Computed values of effective electron mass, density and Young's modulus, crystals of space group F-43m

Here you find 8 crystals of space group F-43m, each with its effective electron mass, density and Young's modulus. These numbers come from GFN1-xTB calculations run in tblite.

| crystal | electron mass (mₑ) | density (g/cm³) | Young's modulus (GPa) |
|---|---|---|---|
| NaLiAg6I8 | 0.314 | 4.92 | 21.9 |
| Si4GePbN8 | 0.373 | 5.90 | 324.6 |
| Si5PbN8 | 0.373 | 5.50 | 334.2 |
| HfSi4GeN8 | 0.410 | 5.71 | 265.8 |
| Si5SnN8 | 0.417 | 4.67 | 325.0 |
| ZrSi4GeN8 | 0.418 | 4.71 | 251.6 |
| Si7SnC8 | 0.452 | 3.72 | 313.2 |
| Si7PbC8 | 0.466 | 4.37 | 300.9 |

Looking at the effective electron mass column, the values range from 0.314 mₑ for NaLiAg6I8 up to 0.466 mₑ for Si7PbC8. The effective electron mass and the density tend to move in opposite directions: where the effective electron mass is larger, the density is usually lower. An exception: HfSi4GeN8 has an effective electron mass of 0.410 mₑ and NaLiAg6I8 one of 0.314 mₑ, so the effective electron mass of HfSi4GeN8 is larger. Even so, the density of HfSi4GeN8 (5.71 g/cm³) is higher than that of NaLiAg6I8 (4.92 g/cm³).